Data set of minimum direct gaps for crystals that contain aluminium

Here you will find calculated values of the minimum direct gaps for 14 crystals that contain aluminium. The calculations were done with HSE06@PBE in GPAW. Before these calculations, all structures were relaxed with a different method, PBE. The mean atomic mass depends only on the formula and is listed for reference, not as a calculated result.

\begin{tabular}{lrr}
\hline
crystal & mean atomic mass (u) & minimum direct gap (eV) \\
\hline
AlF3 (ReO3 type) & 20.99 & 10.533 \\
La2LuAl3O9 (Cmmm) & 45.18 & 5.351 \\
AlN (zinc blende) & 20.49 & 5.311 \\
SrHfAl6O12 (C2) & 31.00 & 5.256 \\
NaAlMo2O8 (P2) & 30.82 & 4.204 \\
YAl2N3 (Cm) & 30.82 & 3.902 \\
AlInO3 (R3c) & 37.96 & 3.806 \\
LuAlN2 (I4\_1/amd) & 57.49 & 2.385 \\
GaAlP2 (Pmc2\_1) & 39.66 & 2.338 \\
Al2GaAsP2 (Cm) & 43.43 & 2.310 \\
AlGa3P4 (Cm) & 45.01 & 2.143 \\
InAlN2 (R3m) & 42.45 & 1.771 \\
AlAuAsI (R3m) & 106.44 & 1.670 \\
AlGaIn2P4 (Pm) & 56.28 & 1.665 \\
\hline
\end{tabular}

Of all crystals in the table, AlF3 has the largest minimum direct gap (10.533 eV) and AlGaIn2P4 the smallest (1.665 eV). Looking at the minimum direct gap and the mean atomic mass side by side, one tends to fall as the other rises. Not every pair follows the trend. La2LuAl3O9, whose minimum direct gap is larger than that of AlInO3 (5.351 eV versus 3.806 eV), has a mean atomic mass of 45.18 u, which is higher than the 37.96 u found for AlInO3. Another case is LuAlN2, whose minimum direct gap of 2.385 eV is larger than the 1.771 eV of InAlN2, while its mean atomic mass, 57.49 u, is higher than the 42.45 u of InAlN2. The mean minimum direct gap is 2.114 eV for the 4 crystals that contain gallium and 4.419 eV for all the others.